### Computed band gap and formation energy for crystals that contain tin

For 6 crystals that contain tin, we calculated the band gap and formation energy. The calculations used PBE and were carried out in Quantum ESPRESSO.

| crystal | structure | band gap (eV) | formation energy (eV/atom) |
|---|---|---|---|
| SnS | rock salt | 0.00 | -0.42 |
| Ni3Cu3Sn2 | Pm | 0.00 | -0.07 |
| ZnCoNiSn | P4mm | 0.00 | 0.01 |
| La2SnPbO6 | I4/m | 1.30 | -2.19 |
| La2HgSnO6 | R-3 | 1.48 | -2.19 |
| Ti2Sn3O10 | Cmmm | 1.66 | -2.12 |

In most cases, the crystals with the higher formation energy show the smaller band gap. Compare Ti2Sn3O10 with La2SnPbO6. The formation energy is -2.12 eV/atom for Ti2Sn3O10 and -2.19 eV/atom for La2SnPbO6. The band gap is 1.66 eV for Ti2Sn3O10 and 1.30 eV for La2SnPbO6. So Ti2Sn3O10 has the higher formation energy but the larger band gap. The 3 crystals that contain oxygen have a mean band gap of 1.48 eV. The others average 0.00 eV.